Surface energy, electron affinity, ionisation energy and minimum direct gap across films that contain magnesium

Unnamed-code calculations with r2SCAN give the surface energy, electron affinity, ionisation energy and minimum direct gap of the 15 films that contain magnesium listed here.

```json
[
  {"crystal": "Mg2C(110)", "crystal structure": "antifluorite", "film": "15.3 Å", "surface energy (J/m²)": 1.496, "electron affinity (eV)": 3.152, "ionisation energy (eV)": 4.08, "minimum direct gap (eV)": 0.9},
  {"crystal": "MgZn2P2(11-20)", "crystal structure": "P-3m1", "film": "5.9 Å", "surface energy (J/m²)": 0.930, "electron affinity (eV)": 4.158, "ionisation energy (eV)": 5.09, "minimum direct gap (eV)": 1.1},
  {"crystal": "MgSn2Pb2Se5(100)", "crystal structure": "Imm2", "film": "8.3 Å", "surface energy (J/m²)": 0.277, "electron affinity (eV)": 3.340, "ionisation energy (eV)": 4.60, "minimum direct gap (eV)": 1.3},
  {"crystal": "MgZn3Cd2O6(10-10)", "crystal structure": "P31m", "film": "10.2 Å", "surface energy (J/m²)": 0.947, "electron affinity (eV)": 4.352, "ionisation energy (eV)": 5.86, "minimum direct gap (eV)": 1.5},
  {"crystal": "Mg2Cd2HgTeSe4(100)", "crystal structure": "C2", "film": "9.7 Å", "surface energy (J/m²)": 0.603, "electron affinity (eV)": 4.528, "ionisation energy (eV)": 6.09, "minimum direct gap (eV)": 1.7},
  {"crystal": "MgZn3O4(010)", "crystal structure": "Cm", "film": "4.9 Å", "surface energy (J/m²)": 1.294, "electron affinity (eV)": 3.592, "ionisation energy (eV)": 5.89, "minimum direct gap (eV)": 2.3},
  {"crystal": "MgCdSeS(11-20)", "crystal structure": "P3m1", "film": "8.3 Å", "surface energy (J/m²)": 0.458, "electron affinity (eV)": 3.710, "ionisation energy (eV)": 6.53, "minimum direct gap (eV)": 2.8},
  {"crystal": "MgCdSe2(11-20)", "crystal structure": "R3m", "film": "4.3 Å", "surface energy (J/m²)": 0.385, "electron affinity (eV)": 3.437, "ionisation energy (eV)": 6.37, "minimum direct gap (eV)": 2.9},
  {"crystal": "MgZn4SeS4(11-20)", "crystal structure": "R3m", "film": "7.7 Å", "surface energy (J/m²)": 0.514, "electron affinity (eV)": 3.255, "ionisation energy (eV)": 6.23, "minimum direct gap (eV)": 3.0},
  {"crystal": "MgZn2Te3(100)", "crystal structure": "Imm2", "film": "4.4 Å", "surface energy (J/m²)": 0.274, "electron affinity (eV)": 2.742, "ionisation energy (eV)": 5.80, "minimum direct gap (eV)": 3.1},
  {"crystal": "MgZn4S5(100)", "crystal structure": "Imm2", "film": "5.7 Å", "surface energy (J/m²)": 0.605, "electron affinity (eV)": 3.188, "ionisation energy (eV)": 6.27, "minimum direct gap (eV)": 3.1},
  {"crystal": "MgWO4(010)", "crystal structure": "P2/c", "film": "11.5 Å", "surface energy (J/m²)": 0.656, "electron affinity (eV)": 3.297, "ionisation energy (eV)": 7.31, "minimum direct gap (eV)": 4.0},
  {"crystal": "MgH2(001)", "crystal structure": "rutile", "film": "13.5 Å", "surface energy (J/m²)": 0.815, "electron affinity (eV)": 1.646, "ionisation energy (eV)": 5.62, "minimum direct gap (eV)": 4.6},
  {"crystal": "NaMgF3(001)", "crystal structure": "Pnma", "film": "10.7 Å", "surface energy (J/m²)": 0.786, "electron affinity (eV)": 1.559, "ionisation energy (eV)": 8.40, "minimum direct gap (eV)": 6.9},
  {"crystal": "BaMgF4(010)", "crystal structure": "Cmc2_1", "film": "21.9 Å", "surface energy (J/m²)": 0.374, "electron affinity (eV)": 0.889, "ionisation energy (eV)": 8.51, "minimum direct gap (eV)": 7.6}
]
```

The ionisation energy is highest for BaMgF4(010), at 8.51 eV, and lowest for Mg2C(110), at 4.08 eV. A higher ionisation energy tends to go with a larger minimum direct gap. MgCdSeS(11-20) and MgH2(001) run against this trend. The ionisation energy of MgCdSeS(11-20) is higher (6.53 eV against 5.62 eV), but its minimum direct gap is smaller (2.8 eV against 4.6 eV).